Calculated maximum zone-centre phonon frequency without LO shift, Poisson's ratio and elastic constant C44 of crystals that contain copper

The following values of maximum zone-centre phonon frequency without LO shift, Poisson's ratio and elastic constant C44 were computed for 10 crystals that contain copper. All calculations were performed with PET-OMat-S in UPET.

```
crystal,structure,"max. phonon at Γ, no LO shift (cm⁻¹)",Poisson's ratio,C44 (GPa)
Mg3Cu3Sb4,P-43m,229.29,0.429,6.86
FeCu5Sn6,R-3,225.10,0.308,41.59
Al6Cu2Ru,P-3m1,298.66,0.340,35.62
NiCuSi,half-Heusler,306.56,0.457,15.27
TaCu,CsCl type,155.26,0.435,72.28
CeCuBi,half-Heusler,144.06,0.319,19.34
CoCu2,P-3m1,243.52,0.325,50.82
CdCuSe2,R3m,187.09,0.405,9.37
NiCu2Pt,P4/mmm,237.29,0.342,92.60
Cu3N,ReO3 type,640.03,0.358,17.50
```

The highest maximum zone-centre phonon frequency without LO shift in the table is found for Cu3N, at 640.03 cm⁻¹, and the lowest maximum zone-centre phonon frequency without LO shift for CeCuBi, at 144.06 cm⁻¹. For the crystals listed here, the maximum zone-centre phonon frequency without LO shift cannot be predicted from the Poisson's ratio in any clear way.